## Comparing crystals that contain nitrogen by maximum zone-centre phonon frequency without LO shift and minimum optical phonon frequency

Below are 7 crystals that contain nitrogen with their maximum zone-centre phonon frequency without LO shift and minimum optical phonon frequency, as calculated in SIESTA 5.4.2 with PBE. The mean atomic mass is not a calculated result. It follows directly from the formula.

| crystal | structure | max. phonon at Γ, no LO shift (cm⁻¹) | mean atomic mass (u) | min. optical phonon at Γ (cm⁻¹) |
|---|---|---|---|---|
| ZrVN2 | P-6m2 | 647.9 | 42.5 | 166 |
| Zr3N4 | I-43d | 644.0 | 47.1 | 127 |
| MgSnN2 | P3m1 | 629.2 | 42.8 | 136 |
| Sc2GaN3 | I4/mmm | 618.6 | 33.6 | 50 |
| Ta2VN3 | P-6m2 | 618.3 | 75.8 | 127 |
| ZrCrN2 | P-6m2 | 607.4 | 42.8 | -126 |
| GaIn3N4 | P-43m | 562.8 | 58.8 | 109 |

In terms of minimum optical phonon frequency, ZrCrN2 sits at the low end with -126 cm⁻¹ and ZrVN2 at the high end with 166 cm⁻¹. There is a rough trend that the minimum optical phonon frequency is higher where the maximum zone-centre phonon frequency without LO shift is higher. The trend breaks for Zr3N4 and MgSnN2. Zr3N4 has a maximum zone-centre phonon frequency without LO shift of 644.0 cm⁻¹ and MgSnN2 one of 629.2 cm⁻¹, yet the minimum optical phonon frequency is 127 cm⁻¹ for Zr3N4 and 136 cm⁻¹ for MgSnN2, so lower for Zr3N4. A negative value in the phonon table marks an imaginary frequency, which means the structure is not stable in this form.